**Results for films that contain nitrogen: calculated mean nearest-neighbour distance and surface energy**

The table below lists the mean nearest-neighbour distance and surface energy of 15 films that contain nitrogen, calculated with MACE-MPA-0 in MACE.

| crystal | crystal structure | film | mean nearest-neighbour distance (Å) | surface energy (J/m²) |
|---|---|---|---|---|
| WSiN2(11-20) | P3m1 | 8.7 Å | 1.8266 | 1.756 |
| InAlN2(11-20) | P3m1 | 6.7 Å | 1.9181 | 1.321 |
| TaWN2(11-20) | P3m1 | 7.7 Å | 1.9694 | 1.035 |
| Ti2N(110) | I4_1/amd | 7.3 Å | 1.9922 | 2.489 |
| Nb2Cr2CN(110) | P4mm | 8.6 Å | 2.0063 | 1.983 |
| Ta5NbN6(10-10) | P-62m | 13.5 Å | 2.0351 | 2.365 |
| Sc3Al2N5(100) | C2/m | 13.2 Å | 2.0402 | 2.432 |
| ScAl2InN4(110) | Imma | 8.7 Å | 2.0736 | 0.846 |
| TiTa2Nb2N5(100) | C2/m | 6.9 Å | 2.0787 | 1.379 |
| InN(110) | zinc blende | 3.6 Å | 2.0870 | 0.990 |
| Ta2NbN3(010) | Amm2 | 4.4 Å | 2.0969 | 2.640 |
| Hf2N2O(100) | C2/m | 17.7 Å | 2.1040 | 1.550 |
| HfTiN(010) | Cmmm | 11.2 Å | 2.1183 | 2.335 |
| Al3AsPN(010) | Imm2 | 5.5 Å | 2.1250 | 0.812 |
| HfN(110) | rock salt | 19.3 Å | 2.2269 | 2.380 |

The data do not indicate a systematic dependence of the mean nearest-neighbour distance on the surface energy. Taking separately the 3 crystals that contain indium, one finds a mean surface energy of 1.052 J/m² for them and of 1.930 J/m² for the rest. Ta2NbN3(010) shows the highest surface energy in the set, 2.640 J/m², while the lowest surface energy, 0.812 J/m², is found for Al3AsPN(010).